## Calculated densities of states near the Fermi level of crystals that contain lead

Below you will find 10 crystals that contain lead. Their densities of states near the Fermi level were computed with SCAN in VASP 6.6.1. The crystal structures had been relaxed with rev-vdW-DF2 before these calculations. We list the mean atomic mass for reference. It is obtained from the formula alone.

| crystal | DOS within 0.2 eV of the Fermi level (states/eV per atom) | mean atomic mass (u) |
|---|---|---|
| TiCuPbO4 (I4mm) | 0.12 | 54.66 |
| Si3SnPbC3 (P3m1) | 0.21 | 55.77 |
| CuPbO2 (P4/nmm) | 0.24 | 75.69 |
| SnPbPF (Amm2) | 0.19 | 93.97 |
| Si5Pb3 (P3m1) | 0.24 | 95.25 |
| SnPbAsF (Amm2) | 0.32 | 104.96 |
| SnPbSbH (Amm2) | 0.38 | 112.17 |
| SiPb2C (Pmm2) | 0.32 | 113.62 |
| SiPbSb2 (R3m) | 0.26 | 119.70 |
| SnPbSbCl (Amm2) | 0.33 | 120.78 |

Crystals with a higher density of states near the Fermi level tend to have a higher mean atomic mass as well, though not in every case. Not every pair follows this. For SnPbSbH the density of states near the Fermi level is 0.38 states/eV per atom and the mean atomic mass is 112.17 u. For SiPbSb2 they are 0.26 states/eV per atom and 119.70 u. So the higher density of states near the Fermi level here comes with the lower mean atomic mass. Taking only the 3 crystals that contain antimony, the mean density of states near the Fermi level comes to 0.32 states/eV per atom. The rest of the table gives 0.23 states/eV per atom.